Maximum atomic spin moment and maximum gap near the Fermi level of point defects in crystals that contain oxygen, a worked exercise

The maximum atomic spin moment and maximum gap near the Fermi level of 17 point defects in crystals that contain oxygen appear in the table that follows. They come from calculations with PBEsol, carried out in SIESTA. The crystal structures had been relaxed beforehand with HSE06.

```
crystal    crystal structure                      defect  max. spin moment of an atom (μB)  max. gap near the Fermi level (eV)
HfO2                P4_2/nmc  Bi-doped, cell of 48 atoms                             0.175                                 3.2
LiNbO3                   R3c  Se-doped, cell of 40 atoms                             0.206                                 2.0
Si2N2O                Cmc2_1   H-doped, cell of 60 atoms                             0.221                                 2.9
AlWO4                   C2/m  Br-doped, cell of 36 atoms                             0.268                                 0.7
Li2O                    Pnma  Cd-doped, cell of 48 atoms                             0.275                                 2.9
ZrO2                P4_2/nmc  Ag-doped, cell of 24 atoms                             0.278                                 2.9
CaTa4O11              P6_322  Zr-doped, cell of 32 atoms                             0.408                                 2.9
SrLu2O4                 Cmcm  In-doped, cell of 28 atoms                             0.409                                 1.4
Ca2PtO4                 Pbam   N-doped, cell of 28 atoms                             0.484                                 0.3
NbGaO4                  C2/m                      25% Zn                             0.499                                 3.3
BaLa2PdO5             P4/mbm   P-doped, cell of 36 atoms                             0.524                                 1.3
NbAlO4                  C2/m  Sn-doped, cell of 36 atoms                             0.560                                 3.4
La2MgHfO6             P2_1/c                     4.17% N                             0.636                                 3.2
Na3InP2O8               C2/m  Ge-doped, cell of 56 atoms                             0.639                                 3.0
MgTa2O6             P4_2/mnm   P-doped, cell of 36 atoms                             0.670                                 0.7
Ta2O5                   Pmmn                    12.5% Cr                             0.984                                 0.8
LiLa2FeO6                R-3                     16.7% S                             2.433                                 0.5
```

No crystal in the table exceeds the maximum gap near the Fermi level of Sn-doped NbAlO4, which is 3.4 eV, and none falls below that of N-doped Ca2PtO4, which is 0.3 eV. Knowing the maximum atomic spin moment of a crystal in this table tells us little about its maximum gap near the Fermi level. Although Zr-doped CaTa4O11 and In-doped SrLu2O4 share practically the same maximum atomic spin moment (0.408 μB, 0.409 μB), their maximum gaps near the Fermi level of 2.9 eV and 1.4 eV are clearly apart.